Results for arsenic-doped crystals: gap between filled and empty levels and maximum atomic spin moment

The table below lists the gap between filled and empty levels and maximum atomic spin moment of 10 arsenic-doped crystals, calculated with HSE06 in the unnamed plane-wave code.

| crystal | crystal structure | defect | gap between filled and empty levels (eV) | max. spin moment of an atom (μB) |
|---|---|---|---|---|
| ZnAl2O4 | spinel | As-doped, cell of 28 atoms | 1.8 | 0.28 |
| Y2O3 | Ia-3 | As-doped, cell of 40 atoms | 1.7 | 0.30 |
| AlAgTe2 | I-42d | As-doped, cell of 32 atoms | 0.5 | 0.30 |
| Al2O3 | C2/m | As-doped, cell of 60 atoms | 1.5 | 0.34 |
| TiZnO3 | R3c | As-doped, cell of 40 atoms | 1.5 | 0.35 |
| Li2O | Pnma | As-doped, cell of 48 atoms | 1.6 | 0.36 |
| HfO2 | P2_1/c | As-doped, cell of 24 atoms | 1.7 | 0.42 |
| Ga2Te3 | I4_1md | As-doped, cell of 30 atoms | 0.8 | 0.46 |
| SnO2 | P4_2/mnm | As-doped, cell of 24 atoms | 1.0 | 0.46 |
| SrRuP2O8 | C2/m | As-doped, cell of 36 atoms | 2.0 | 1.30 |

The maximum atomic spin moment and the gap between filled and empty levels do not appear to be related in any systematic way for these crystals. The crystals As-doped SrRuP2O8 and As-doped ZnAl2O4 mark the two ends of the range in maximum atomic spin moment, with 1.30 μB and 0.28 μB, respectively.